Calculated formation energy, degree of spin polarisation near the Fermi level, mean nearest-neighbour distance and maximum atomic spin moment of crystals that contain barium

Listed here are 8 crystals that contain barium together with their formation energy, degree of spin polarisation near the Fermi level, mean nearest-neighbour distance and maximum atomic spin moment. The calculations used PBEsol as implemented in VASP 6.6.1.

\begin{tabular}{lrrrrr}
\hline
crystal & structure & formation energy (eV/atom) & degree of spin polarisation (\%) & mean nearest-neighbour distance (Å) & max. spin moment of an atom (μB) \\
\hline
BaTi2Sb2S & P4/mmm & -0.9897 & 25 & 2.677 & 0.612 \\
Ba2Mn3As2O2 & I4/mmm & -1.2804 & 32 & 2.315 & 3.394 \\
Ba2CeMoS6 & P4/mmm & -1.4197 & 32 & 2.646 & 0.940 \\
BaFeSn2O6 & P4/mmm & -1.4971 & 100 & 2.174 & 3.595 \\
BaMn3O4 & Cmmm & -1.6660 & 47 & 2.030 & 3.476 \\
Ba2Ni2S2OF2 & I4/mmm & -1.9274 & 25 & 2.368 & 0.191 \\
Ba2VSbO6 & Fm-3m & -2.3877 & 99 & 2.184 & 1.782 \\
BaHfCoO4 & I4mm & -2.4289 & 70 & 2.048 & 1.260 \\
\hline
\end{tabular}

On the whole, maximum atomic spin moment follows degree of spin polarisation near the Fermi level: where the degree of spin polarisation near the Fermi level is higher, the maximum atomic spin moment tends to be larger. Ba2VSbO6 and BaMn3O4 go against this: Ba2VSbO6 has the higher degree of spin polarisation near the Fermi level of the two (99 % against 47 %), yet its maximum atomic spin moment is smaller, 1.782 μB against 3.476 μB. The tendency also fails for BaHfCoO4 and Ba2Mn3As2O2. Although BaHfCoO4 has the higher degree of spin polarisation near the Fermi level of the two (70 % versus 32 %), its maximum atomic spin moment is smaller: 1.260 μB against 3.394 μB. The 3 crystals that contain sulfur have a mean degree of spin polarisation near the Fermi level of 27 %, the others one of 70 %. BaFeSn2O6 and Ba2VSbO6 have nearly the same degree of spin polarisation near the Fermi level, 100 % and 99 %, but clearly different maximum atomic spin moments, 3.595 μB and 1.782 μB.